### Calculated bulk modulus, density and maximum zone-centre phonon frequency without LO shift for a set of crystals that contain nickel

The table below lists the bulk modulus, density and maximum zone-centre phonon frequency without LO shift of 9 crystals that contain nickel, calculated with HSE06 in the unnamed code. Mean atomic masses were not computed in this study but derived from the formulas.

| crystal | structure | mean atomic mass (u) | bulk modulus (GPa) | density (g/cm³) | max. phonon at Γ, no LO shift (cm⁻¹) |
|---|---|---|---|---|---|
| Al4CoNi2Cu | Pmmm | 43 | 163.9 | 6.1 | 372.8 |
| Al4Ni3Ag | Cmmm | 49 | 150.0 | 6.3 | 363.0 |
| In2Ni | P4/mmm | 96 | 89.2 | 8.2 | 207.8 |
| In4NiPd | P4/mmm | 104 | 88.6 | 8.4 | 181.5 |
| Ni6Cu2C | Fm-3m | 55 | 196.4 | 8.8 | 652.3 |
| GaNi4Ge3 | Im-3m | 65 | 156.6 | 8.8 | 226.3 |
| InNiAuSn | P3m1 | 122 | 101.4 | 10.4 | 228.9 |
| NiAuSnSb | P3m1 | 124 | 103.4 | 10.4 | 213.6 |
| NiCuPd4Sn2 | Pmmm | 98 | 155.1 | 10.8 | 215.0 |

Crystals with a higher bulk modulus tend to have a higher maximum zone-centre phonon frequency without LO shift as well, though not without exceptions. Compare GaNi4Ge3 and Al4Ni3Ag. The bulk modulus of GaNi4Ge3 (156.6 GPa) is higher than that of Al4Ni3Ag (150.0 GPa), but the maximum zone-centre phonon frequency without LO shift of GaNi4Ge3 (226.3 cm⁻¹) is lower than that of Al4Ni3Ag (363.0 cm⁻¹). Averaged over the 3 crystals that contain copper, the maximum zone-centre phonon frequency without LO shift is 413.4 cm⁻¹. For the remaining crystals the mean is 236.8 cm⁻¹. Ni6Cu2C has the highest maximum zone-centre phonon frequency without LO shift in the set, at 652.3 cm⁻¹, while the lowest maximum zone-centre phonon frequency without LO shift belongs to In4NiPd, at 181.5 cm⁻¹. It should be kept in mind that such calculations cannot tell us whether every one of these crystals can actually be made. Some are known only on paper.